### Films with (100) faces: mean nearest-neighbour distance and density of states near the Fermi level

Each row of the table is one of 8 films with (100) faces. The columns give the mean nearest-neighbour distance and density of states near the Fermi level. All entries were obtained with r2SCAN in VASP.

```
crystal,crystal structure,film,mean nearest-neighbour distance (Å),DOS within 0.2 eV of the Fermi level (states/eV per atom)
Pd4S(100),P-42_1c,10.2 Å,2.3095,0.79
LaOs2Si2(100),I4/mmm,8.4 Å,2.5228,0.82
IrW(100),Pmma,13.3 Å,2.6601,0.63
HfVSi(100),P4/nmm,5.4 Å,2.5623,0.88
Hf3Si2(100),P4/mbm,7.0 Å,2.5989,1.01
TlAuSe2(100),I-4m2,5.5 Å,2.6137,0.71
WMo2(100),Fmmm,7.8 Å,2.5970,0.89
SiC(100),Pmma,4.5 Å,1.7418,0.44
```

Sorting the crystals by density of states near the Fermi level does not put them in any clear order of mean nearest-neighbour distance. The density of states near the Fermi level ranges from 0.44 states/eV per atom for SiC(100) to 1.01 states/eV per atom for Hf3Si2(100).